## Computed band gap and lattice parameter a for crystals of space group Im-3m that contain oxygen

For 16 crystals of space group Im-3m that contain oxygen, we calculated the band gap and lattice parameter a. The calculations used PBEsol and were carried out in VASP.

```
crystal      band gap (eV)  a (Å)
Na3W4O12             0.000   7.73
Ba4ZrHf3O12          3.379   8.33
Ba3SrSn4O12          0.845   8.23
La3YTi4O12           0.000   7.78
K3W4O12              0.000   7.79
La3ScAl4O12          2.400   7.47
Ba4Zr3HfO12          3.186   8.36
Ba4Zr3TiO12          2.567   8.28
Ba4Hf3NbO12          0.000   8.27
La3Al4BiO12          3.779   7.53
Ba4HfNb3O12          0.000   8.20
LaAl4Bi3O12          2.410   7.52
LaSc3Al4O12          1.710   7.30
Ba4ZrTi3O12          1.953   8.07
Ca12Si3SnO4          0.000   9.38
La3YFe4O12           0.000   7.58
```

There is no clear link between the lattice parameter a and the band gap in these crystals.